## Crystals of space group P3m1 that contain carbon: volume per atom, density of states near the Fermi level and density

Each of the 15 crystals of space group P3m1 that contain carbon in the table was calculated with r2SCAN in the unnamed plane-wave code, and the table gives the resulting volume per atom, density of states near the Fermi level and density.

| crystal | volume per atom (Å³) | DOS within 0.2 eV of the Fermi level (states/eV per atom) | density (g/cm³) |
|---|---|---|---|
| Si3GeC2 | 13.1 | 0.16 | 3.8 |
| NbSi2C3 | 11.7 | 0.45 | 4.4 |
| NbSi3Ge2C2 | 16.1 | 0.31 | 4.5 |
| ZrV2CN2 | 9.9 | 0.63 | 6.5 |
| ZrMoC2 | 13.3 | 0.41 | 6.6 |
| WSi2C3 | 11.2 | 0.24 | 6.8 |
| RuMoSiC | 12.1 | 0.72 | 8.2 |
| TaVMoC3 | 10.2 | 0.54 | 9.9 |
| TiTaCN | 10.4 | 0.25 | 10.2 |
| ZrHf2C2N | 12.4 | 0.15 | 10.9 |
| HfMoCO | 11.4 | 0.35 | 11.0 |
| HfMoC | 14.1 | 0.49 | 11.3 |
| TiTa3C2 | 13.6 | 0.53 | 12.5 |
| NbW2CN2 | 10.5 | 0.32 | 13.2 |
| TaWC | 13.1 | 0.32 | 15.9 |

No clear connection between density of states near the Fermi level and density can be seen among these crystals. The 5 crystals that contain silicon have a mean density of 5.5 g/cm³, compared with 10.8 g/cm³ for the others. The highest density in the table belongs to TaWC (15.9 g/cm³), the lowest to Si3GeC2 (3.8 g/cm³). Whether every crystal considered here can be made is not something these calculations can establish, and some exist only on paper.